### Computed ionisation energy and minimum direct gap of films that contain indium

Using VASP 6.6.1 with r2SCAN, I obtained ionisation energy and minimum direct gap for 11 films that contain indium. These are listed in the table. The geometries had been relaxed with LDA before I ran these calculations.

```
crystal,crystal structure,film,ionisation energy (eV),minimum direct gap (eV)
Sc2InN3(110),I4/mmm,6.7 Å,4.1,1.751
Ga2In2As3P(11-20),R3m,8.2 Å,5.3,1.596
In3As2P(010),Imm2,19.0 Å,5.1,1.040
GaInSb2(100),Pmn2_1,8.8 Å,5.0,1.544
Y2Ga5In3N10(11-20),–,"8 Å, Y at the surface",3.7,1.618
Sc2AlIn3N6(010),C2/m,9.5 Å,4.1,0.880
InAlN2(110),I-42d,9.9 Å,5.4,1.676
GaIn2AsP2(010),Imm2,18.3 Å,5.2,1.345
In5Sb3As2(110),–,"11 Å, As at the surface",4.8,0.771
Al5InSb6(10-10),P31m,19.6 Å,5.0,1.399
InSb(110),zinc blende,13.7 Å,4.7,0.946
```

Of all the crystals, Sc2InN3(110) has the largest minimum direct gap, at 1.751 eV, and In5Sb3As2(110) has the smallest, at 0.771 eV. Comparing the ionisation energy with the minimum direct gap, I find no consistent pattern. I separated the 4 crystals that contain gallium from the rest. Their mean minimum direct gap is 1.526 eV, that of the rest 1.209 eV.